## Point defects in crystals that contain potassium: distance to the site's neighbours and maximum atomic spin moment

The table lists the distance to the site's neighbours and maximum atomic spin moment of 10 point defects in crystals that contain potassium, calculated with PBEsol in VASP.

\begin{tabular}{lrrrr}
\hline
crystal & crystal structure & defect & mean distance to neighbours (Å) & max. spin moment of an atom (μB) \\
\hline
KLiTe & P4/nmm & Ni-doped, +1.5\% biaxial strain in the (001) plane, cell of 24 atoms & 2.7034 & 0.75 \\
K2PdCl4 & P4/mmm & Sb-doped, cell of 28 atoms & 2.6325 & 0.31 \\
KFe2As2 & I4/mmm & Pt-doped, cell of 25 atoms & 2.5654 & 1.66 \\
K3SbTe4 & I-43m & As-doped, cell of 32 atoms & 2.5584 & 0.31 \\
K3SbSe4 & R3c & P-doped, cell of 32 atoms & 2.4438 & 0.31 \\
K3Na3B2S6 & P-1 & Sb-doped, cell of 28 atoms & 2.2163 & 0.29 \\
KLiSnN2 & P-4m2 & 16.7\% In & 2.1699 & 0.11 \\
KBe2BO3F2 & R32 & S-doped, cell of 36 atoms & 2.0751 & 0.50 \\
K2GeF6 & P-3m1 & Al-doped, cell of 54 atoms & 1.8083 & 0.14 \\
KRu2BiO6 & Imm2 & 16.7\% N & 1.7817 & 0.17 \\
\hline
\end{tabular}

Crystals with a larger maximum atomic spin moment tend to have a larger distance to the site's neighbours as well. Against this tendency, the distance to the site's neighbours of S-doped KBe2BO3F2 (2.0751 Å) is smaller than that of Sb-doped K2PdCl4 (2.6325 Å), even though the maximum atomic spin moment of S-doped KBe2BO3F2 (0.50 μB) is larger than that of Sb-doped K2PdCl4 (0.31 μB). At the upper end of the range of maximum atomic spin moment lies Pt-doped KFe2As2 with 1.66 μB. At the lower end lies KLiSnN2 with 16.7% In with 0.11 μB.